Table of computed isotopically pure lattice thermal conductivity at 300 K, formation energy and mean nearest-neighbour distance for crystals that contain germanium

For 6 crystals that contain germanium, the isotopically pure lattice thermal conductivity at 300 K, formation energy and mean nearest-neighbour distance given here were obtained from calculations with PET-OMat-S, performed in UPET 0.3.1. The mean atomic mass follows from the formula of each compound and is included for reference, not as a calculated result.

```
crystal                lattice thermal conductivity at 300 K, single isotopes (W/(m K))  formation energy (eV/atom)  mean atomic mass (u)  mean nearest-neighbour distance (Å)
Hg2GeSnAs4 (I-4)                                                                   1.02                       0.020                111.53                               2.5698
Cd2GeSnAs4 (I-4)                                                                   5.49                      −0.099                 89.48                               2.5609
Zn2GeSnAs4 (I-4)                                                                  11.58                      −0.165                 77.72                               2.5080
CdGeP2 (I-42d)                                                                    12.77                      −0.110                 61.75                               2.4178
HfPdGe (half-Heusler)                                                             14.66                      −0.720                119.18                               2.6581
TiPdGe (half-Heusler)                                                             24.94                      −0.619                 75.64                               2.5803
```

The highest isotopically pure lattice thermal conductivity at 300 K in the table belongs to TiPdGe, with 24.94 W/(m K). The lowest isotopically pure lattice thermal conductivity at 300 K is that of Hg2GeSnAs4, with 1.02 W/(m K). In general, the isotopically pure lattice thermal conductivity at 300 K tends to be lower where the formation energy is higher. One deviation concerns CdGeP2 and Zn2GeSnAs4. The formation energy is higher for CdGeP2, at −0.110 eV/atom against −0.165 eV/atom, but the isotopically pure lattice thermal conductivity at 300 K of CdGeP2, 12.77 W/(m K), is higher than that of Zn2GeSnAs4, 11.58 W/(m K). For the crystals Zn2GeSnAs4 11.58 W/(m K), Cd2GeSnAs4 5.49 W/(m K), Hg2GeSnAs4 1.02 W/(m K), related by substitution of one element down a group of the periodic table, each step brings a decrease in the isotopically pure lattice thermal conductivity at 300 K.

It should be recognized that such calculations cannot determine whether every crystal listed can actually be prepared. Several are known only from theory.